**Computed values for crystals that contain bromine: density, elastic constant C11 and maximum zone-centre phonon frequency without LO shift**

The table below gives the density, elastic constant C11 and maximum zone-centre phonon frequency without LO shift of 14 crystals that contain bromine, calculated with LDA in SIESTA.

```
crystal    structure  density (g/cm³)  C11 (GPa)  max. phonon at Γ, no LO shift (cm⁻¹)
Mg2PBr           R3m             2.51      68.78                                   403
Mg2BrCl3        P3m1             2.96      73.72                                   395
Mg2AsBr          R3m             3.05      61.67                                   336
NaLiBr2       P4/mmm             3.58      51.25                                   206
Zn2PBr          P3m1             4.50     100.18                                   378
Zn2PBr           R3m             4.52     107.04                                   379
Zn2AsBr         P3m1             4.91      83.18                                   283
Zn2SbBr          R3m             5.04      68.81                                   236
Zr2BrN2Cl        R3m             5.22     189.13                                   620
CuAgBr2         P3m1             5.71      51.69                                   191
Zn2BiBr          R3m             6.01      57.99                                   210
Ba2LiBrO6      Fm-3m             6.07     159.97                                   598
InSb2BrO4     P4/mmm             6.80     191.60                                   561
Hf2BrN2Cl        R3m             8.27     198.08                                   645
```

The maximum zone-centre phonon frequency without LO shift ranges from 191 cm⁻¹ for CuAgBr2 to 645 cm⁻¹ for Hf2BrN2Cl. The elastic constants C11 and maximum zone-centre phonon frequencies without LO shift broadly rise together: crystals with a higher elastic constant C11 mostly show a higher maximum zone-centre phonon frequency without LO shift. The tendency does not hold for Zn2PBr (P3m1) and Mg2PBr. Here the crystal with the higher elastic constant C11, Zn2PBr (P3m1) (100.18 GPa against 68.78 GPa), has the lower maximum zone-centre phonon frequency without LO shift (378 cm⁻¹ against 403 cm⁻¹). Zn2SbBr and Mg2AsBr likewise break the trend. The elastic constant C11 of Zn2SbBr is higher, at 68.81 GPa compared with 61.67 GPa, whereas its maximum zone-centre phonon frequency without LO shift is lower: 236 cm⁻¹ against 336 cm⁻¹ for Mg2AsBr. For the 3 crystals that contain chlorine, the maximum zone-centre phonon frequency without LO shift averages 553 cm⁻¹. The remaining entries average 344 cm⁻¹.